## Point defects in crystals that contain platinum, distance to the site's neighbours and change in volume per atom from calculation

The distance to the site's neighbours and change in volume per atom of 12 point defects in crystals that contain platinum were calculated with MACE-MPA-0 in MACE and are tabulated below.

| crystal | crystal structure | defect | mean distance to neighbours (Å) | change in volume (%) |
|---|---|---|---|---|
| Pt2Ge | P-62m | 8.33% Pd | 2.7503 | −0.273 |
| PtSnSe | P2_13 | P-doped, cell of 24 atoms | 2.4446 | −2.199 |
| Nb3Pt | Pm-3n | 12.5% Fe | 2.8703 | −0.449 |
| BaPt5 | P6/mmm | 6.67% Zn | 2.6877 | −0.406 |
| Co3Ni3Pt2 | Pmmm | 16.7% Pd | 2.6543 | 2.496 |
| Fe5Ni4Pt | Pmmm | 12.5% Co | 2.5618 | 0.169 |
| Pt | hcp | Au-doped, cell of 36 atoms | 2.8400 | 0.313 |
| CoPt | R-3m | 6.25% Zn | 2.7429 | 0.502 |
| FePt | P4/mmm | 12.5% Au, +1.6% biaxial strain in the (001) plane | 2.7520 | 1.326 |
| PtSn3P2 | P1 | 25% Ge | 2.6242 | 1.924 |
| NiPtSi2 | Pmc2_1 | 12.5% Cu | 2.5754 | 0.509 |
| Co3PtSi4 | Amm2 | Au-doped, cell of 32 atoms | 2.7212 | 3.102 |

The distance to the site's neighbours ranges from 2.4446 Å for P-doped PtSnSe to 2.8703 Å for Nb3Pt with 12.5% Fe. Across the table, distance to the site's neighbours does not follow change in volume per atom in any evident way. Averaged over the 3 crystals that contain nickel, the distance to the site's neighbours is 2.5972 Å, compared with 2.7148 Å for the rest.